Crystals of space group I-42m: lattice parameter c and maximum zone-centre phonon frequency without LO shift

Below are the lattice parameter c and maximum zone-centre phonon frequency without LO shift of 6 crystals of space group I-42m. They were calculated with r2SCAN+D4. The program was the unnamed code.

| crystal | c (Å) | max. phonon at Γ, no LO shift (cm⁻¹) |
|---|---|---|
| Al4CN2O | 8.94 | 844.42 |
| Ga4CN2O | 9.17 | 788.60 |
| Be2GaCuS4 | 10.17 | 564.88 |
| Be2InCuS4 | 10.62 | 553.75 |
| Mg2InAgS4 | 11.19 | 351.28 |
| LiMg2InS4 | 11.22 | 375.87 |

Al4CN2O has the highest maximum zone-centre phonon frequency without LO shift in the table, at 844.42 cm⁻¹. Mg2InAgS4 has the lowest, at 351.28 cm⁻¹. Where the lattice parameter c is larger, the maximum zone-centre phonon frequency without LO shift is usually lower. LiMg2InS4 and Mg2InAgS4 form an exception. LiMg2InS4 has the larger lattice parameter c of the two, with 11.22 Å against 11.19 Å. Its maximum zone-centre phonon frequency without LO shift, however, is higher, with 375.87 cm⁻¹ against 351.28 cm⁻¹. Of the crystals in the table, 3 contain indium. For these, the maximum zone-centre phonon frequency without LO shift averages 426.97 cm⁻¹. For the rest, it averages 732.63 cm⁻¹.